# Band gaps of crystals of space group R3m

Listed below are the band gaps of 13 crystals of space group R3m, as calculated with SCAN in GPAW. The structures used here come from an earlier relaxation with PBEsol. No calculation is involved in the mean atomic mass. It is fixed by the formula.

| crystal | band gap (eV) | mean atomic mass (u) |
|---|---|---|
| BiAs | 0.000 | 141.95 |
| HgPbTeSe | 0.000 | 153.59 |
| ZnGeN2 | 0.000 | 41.51 |
| SiGePbC | 0.000 | 79.98 |
| GaInAsP | 0.214 | 72.61 |
| AlGaSbAs | 0.715 | 73.35 |
| AlBPN | 1.094 | 20.69 |
| AgCNO | 1.961 | 37.47 |
| AlBN2 | 3.702 | 16.45 |
| BaSrZr2O6 | 3.909 | 50.34 |
| KCNO | 4.802 | 20.28 |
| NaCNO | 4.874 | 16.25 |
| LiCNO | 5.247 | 12.24 |

- The band gap decreases step by step through the series LiCNO 5.247 eV, NaCNO 4.874 eV, KCNO 4.802 eV.
- Crystals with a higher mean atomic mass mostly have a smaller band gap.
- An exception: AlGaSbAs has a mean atomic mass of 73.35 u and ZnGeN2 one of 41.51 u, so the mean atomic mass of AlGaSbAs is higher. Even so, the band gap of AlGaSbAs (0.715 eV) is larger than that of ZnGeN2 (0.000 eV).
- The tendency also breaks down for BaSrZr2O6 and AlBPN. Although BaSrZr2O6 has a higher mean atomic mass than AlBPN, 50.34 u versus 20.69 u, its band gap of 3.909 eV is larger than the 1.094 eV of AlBPN.

Keep in mind that calculations like these don't show whether all of these crystals can actually be made. Some of them exist only on paper.